# Results for crystals that contain tantalum: formation energy and mean nearest-neighbour distance

For 11 crystals that contain tantalum, I calculated the formation energy and mean nearest-neighbour distance with rev-vdW-DF2 in VASP, and the results are in the table below. As for the mean atomic mass, that is taken from the formula rather than calculated.

```
crystal,structure,mean atomic mass (u),formation energy (eV/atom),mean nearest-neighbour distance (Å)
TaW3Te8,Imm2,146,-0.11,2.7438
TaMo3Te8,P-6m2,124,-0.26,2.7498
Ta2W2TeSe7,P3m1,117,-0.60,2.5926
TaSe2,P6_3/mmc,113,-0.81,2.6056
TaP,WC type,106,-0.96,2.5352
TaMo3Se8,Pmm2,92,-0.71,2.5518
TaAlSe4,P-6m2,87,-0.59,2.5967
Ta2VN3,R32,76,-1.33,2.1693
ZrHfTaS6,Cm,71,-1.52,2.5023
TaNbSi4,P4/mmm,64,-0.41,2.6876
TaSn2SbO6,Pmm2,64,-1.81,2.0450
```

There is a tendency for a higher formation energy to come with a larger mean nearest-neighbour distance. Ta2W2TeSe7 and TaSe2 go the other way. The formation energy is -0.60 eV/atom for Ta2W2TeSe7 and -0.81 eV/atom for TaSe2, so higher for Ta2W2TeSe7, but the mean nearest-neighbour distance of Ta2W2TeSe7 is smaller, 2.5926 Å against 2.6056 Å. The largest mean nearest-neighbour distance belongs to TaMo3Te8 (2.7498 Å), while TaSn2SbO6 has the smallest (2.0450 Å).